## Band gap and mean nearest-neighbour distance of crystals with the half-Heusler structure

We calculate the band gap and mean nearest-neighbour distance of 8 crystals with the half-Heusler structure with PW91, running GPAW 26.7.0, and collect the results in this table. We derive the mean atomic mass from the chemical formula, not from the calculations.

\begin{tabular}{lrrr}
\hline
crystal & mean atomic mass (u) & band gap (eV) & mean nearest-neighbour distance (Å) \\
\hline
LuPtSb & 163.9 & 0.00 & 2.832 \\
ZrNiSn & 89.5 & 0.50 & 2.658 \\
HfNiSn & 118.6 & 0.38 & 2.648 \\
TiNiSn & 75.1 & 0.45 & 2.572 \\
TiPtSi & 90.3 & 0.87 & 2.556 \\
PdPtSi & 109.9 & 0.00 & 2.487 \\
VCoSi & 46.0 & 0.57 & 2.350 \\
LiZnN & 28.8 & 0.53 & 2.134 \\
\hline
\end{tabular}

- At 2.832 Å, the mean nearest-neighbour distance of LuPtSb is the largest in the table. LiZnN sits at the other end with 2.134 Å.
- In most cases, a crystal whose mean atomic mass is higher also has a larger mean nearest-neighbour distance.
- PdPtSi breaks the pattern relative to ZrNiSn. Its mean atomic mass is higher (109.9 u against 89.5 u), while its mean nearest-neighbour distance is smaller (2.487 Å against 2.658 Å).
- The series TiNiSn 2.572 Å, ZrNiSn 2.658 Å, HfNiSn 2.648 Å, in which one element descends its group, shows no consistent rise or fall in the mean nearest-neighbour distance.